For 13 point defects in crystals that contain tantalum, the substitution energy and distance to the site's neighbours given below were calculated with PBE using VASP.

```
crystal	crystal structure	defect	substitution energy (eV)	mean distance to neighbours (Å)
TaNO	P2_1/c	F-doped, cell of 24 atoms	0.6	2.203
LiTaO3	R3c	Zn-doped, cell of 40 atoms	3.4	2.206
Ta2NbN3	P-6	Hf-doped, cell of 36 atoms	-1.4	2.212
TiTaC2	R-3m	N-doped, cell of 28 atoms	-1.2	2.222
TaNbC	P3m1	Zr-doped, cell of 27 atoms	0.2	2.271
Ta2NbC3	I4/mmm	N-doped, cell of 30 atoms	-0.8	2.279
TaWMoN3	P3m1	P-doped, cell of 24 atoms	1.4	2.368
TaSe2	–	As-doped, sheet, cell of 36 atoms	1.6	2.592
TaNbCo6	P4/mmm	Zr-doped, cell of 32 atoms	0.3	2.612
TaRu3	Cu3Au type	Au-doped, cell of 32 atoms	0.0	2.800
Ta3Al5	P4/mmm	Ge-doped, cell of 32 atoms	0.7	2.864
Ta	bcc	Zr-doped, cell of 32 atoms	0.5	2.926
HfTaV4	F-43m	Mo-doped, cell of 24 atoms	0.0	3.016
```

Here distance to the site's neighbours gives no clear indication of substitution energy. Hf-doped Ta2NbN3 has the lowest substitution energy (-1.4 eV), and Zn-doped LiTaO3 the highest (3.4 eV). The energies refer to neutral defects and to the exchange of atoms with the pure elements.